**Calculated lattice parameters a for crystals with the rock-salt structure**

I ran LDA calculations in VASP for 15 crystals with the rock-salt structure, and the table gives their lattice parameters a. I did not calculate the mean atomic mass. It comes directly from the chemical formula.

| crystal | mean atomic mass (u) | a (Å) |
|---|---|---|
| SiC | 20.0 | 4.01 |
| CaO | 28.0 | 4.72 |
| MgS | 28.2 | 5.12 |
| CaS | 36.1 | 5.57 |
| CoO | 37.5 | 4.06 |
| ScS | 38.5 | 5.11 |
| CaSe | 59.5 | 5.80 |
| MnSe | 67.0 | 5.09 |
| ZrTi | 69.5 | 5.41 |
| SnS | 75.4 | 5.70 |
| TiTe | 87.7 | 5.52 |
| CuI | 95.2 | 5.53 |
| PbS | 119.6 | 5.85 |
| InTe | 121.2 | 6.10 |
| BiSb | 165.4 | 6.26 |

- Where the mean atomic mass is higher, the lattice parameter a is mostly larger too.
- An exception to this is MnSe. Its mean atomic mass (67.0 u) is higher than that of CaS (36.1 u), yet its lattice parameter a (5.09 Å) is smaller than the 5.57 Å of CaS.
- Along CaO 4.72 Å, CaS 5.57 Å, CaSe 5.80 Å, where one element moves down its group, the lattice parameter a rises step by step.
- Of the crystals in the table, BiSb has the largest lattice parameter a, at 6.26 Å, and SiC has the smallest lattice parameter a, at 4.01 Å.